Calculations with PET-MAD-S 1.6 in UPET 0.3.1 give the bulk modulus, volume per atom and Debye temperature of the 9 crystals of space group Cm that contain phosphorus listed in the table below. The mean atomic mass in the table is not a result of the calculations. It follows directly from the formula.

| crystal | bulk modulus (GPa) | volume per atom (Å³) | mean atomic mass (u) | elastic Debye temperature (K) |
|---|---|---|---|---|
| K8Sb5P | 15.8 | 38.24 | 68.0 | 181 |
| In4BiSbP2 | 48.4 | 30.83 | 106.5 | 206 |
| Al6Sb3As2P | 59.5 | 25.66 | 59.0 | 331 |
| Al4InSb2P3 | 63.0 | 24.85 | 55.9 | 344 |
| GaInP2 | 71.1 | 22.83 | 61.6 | 348 |
| WMoBiP3 | 147.1 | 17.06 | 96.9 | 409 |
| Al2Ga3InP6 | 76.3 | 21.18 | 47.0 | 411 |
| Ga5AsPN3 | 121.9 | 14.78 | 49.7 | 472 |
| TaNb2P3 | 172.8 | 15.90 | 76.6 | 495 |

The highest Debye temperature in the table belongs to TaNb2P3 (495 K), the lowest to K8Sb5P (181 K). As a broad tendency, the crystals with the higher Debye temperature are those with the smaller volume per atom, but the tendency admits exceptions. Compare Al2Ga3InP6 with WMoBiP3. The Debye temperature is 411 K for Al2Ga3InP6 and 409 K for WMoBiP3, so that of Al2Ga3InP6 is higher. Even so, the volume per atom of Al2Ga3InP6, 21.18 Å³, is larger than that of WMoBiP3, 17.06 Å³.